## Crystals of three elements compared by maximum zone-centre phonon frequency without LO shift, mean nearest-neighbour distance and transverse speed of sound

This table covers 15 crystals of three elements and gives maximum zone-centre phonon frequency without LO shift, mean nearest-neighbour distance and transverse speed of sound for each. The values come from EAM calculations run in LAMMPS.

```
crystal,structure,"max. phonon at Γ, no LO shift (cm⁻¹)",mean nearest-neighbour distance (Å),transverse speed of sound (km/s)
TiAlPt4,F-43m,211.38,2.735,1.618
Fe3Co3Pt2,Pmmm,274.60,2.545,1.799
Fe2Ni3Pt3,Pmm2,266.19,2.502,1.821
FeNiPt2,Pmmm,239.89,2.604,1.829
CoNiPt2,P3m1,295.07,2.517,1.943
CoNiPt,Imm2,259.49,2.534,1.984
FeNi2Pt,Cmmm,291.95,2.521,2.065
Fe2NiPd,Pmm2,252.96,2.559,2.139
CoPdPt,Imm2,225.65,2.637,2.193
Ti2CuAg,P3m1,270.91,2.773,2.243
Fe4Ni5Pt,P2/m,302.43,2.489,2.322
Co9Ni2Pt,P4/mmm,308.73,2.501,2.447
Co6NiAg,P-6m2,293.53,2.525,2.462
Co3Ni4Pt,P2/m,306.21,2.479,2.489
FeCo3Ni,Cm,294.23,2.502,2.584
```

The largest mean nearest-neighbour distance belongs to Ti2CuAg (2.773 Å), and the smallest mean nearest-neighbour distance to Co3Ni4Pt (2.479 Å). Crystals with a higher maximum zone-centre phonon frequency without LO shift tend to have a smaller mean nearest-neighbour distance. One exception is Co6NiAg. Its maximum zone-centre phonon frequency without LO shift is higher than that of Fe2Ni3Pt3, 293.53 cm⁻¹ against 266.19 cm⁻¹. Yet its mean nearest-neighbour distance is larger, 2.525 Å against 2.502 Å.